The table below lists the change in volume per atom, distance to the site's neighbours and gap between filled and empty levels of 7 point defects in crystals that contain oxygen, calculated with PBEsol in GPAW.

| crystal | crystal structure | defect | change in volume (%) | mean distance to neighbours (Å) | gap between filled and empty levels (eV) |
|---|---|---|---|---|---|
| TiGe3O8 | Cmmm | F-doped, cell of 24 atoms | 1.47 | 2.0942 | 0.000 |
| La2O3 | P-3m1 | F-doped, cell of 30 atoms | 0.36 | 2.4764 | 0.000 |
| MgZn4O5 | Cm | F-doped, cell of 30 atoms | 1.97 | 2.1730 | 0.000 |
| ScAlO3 | R3c | 25% Pb | 10.75 | 2.3176 | 0.047 |
| SiGeO4 | Cmmm | 12.5% N, +2% biaxial strain in the (001) plane | 1.04 | 1.8834 | 0.130 |
| HfTi3O8 | Cmmm | 6.25% N | 0.84 | 2.0263 | 0.283 |
| TiGeN2O | Cm | 8.33% C | 1.79 | 2.0508 | 0.400 |

Separating the 3 crystals that contain titanium from the others gives mean values of the gap between filled and empty levels of 0.228 eV and 0.044 eV, respectively. The gap between filled and empty levels tends to be smaller where the distance to the site's neighbours is larger, although the trend is not strict. Not all crystals follow this pattern. The distance to the site's neighbours is larger for ScAlO3 with 25% Pb (2.3176 Å) than for F-doped TiGe3O8 (2.0942 Å), whereas the gap between filled and empty levels of ScAlO3 with 25% Pb (0.047 eV) is larger than that of F-doped TiGe3O8 (0.000 eV). The trend is also broken by TiGeN2O with 8.33% C relative to SiGeO4 with 12.5% N: despite a larger distance to the site's neighbours (2.0508 Å versus 1.8834 Å), TiGeN2O with 8.33% C shows a gap between filled and empty levels of 0.400 eV, which is larger than the 0.130 eV of SiGeO4 with 12.5% N.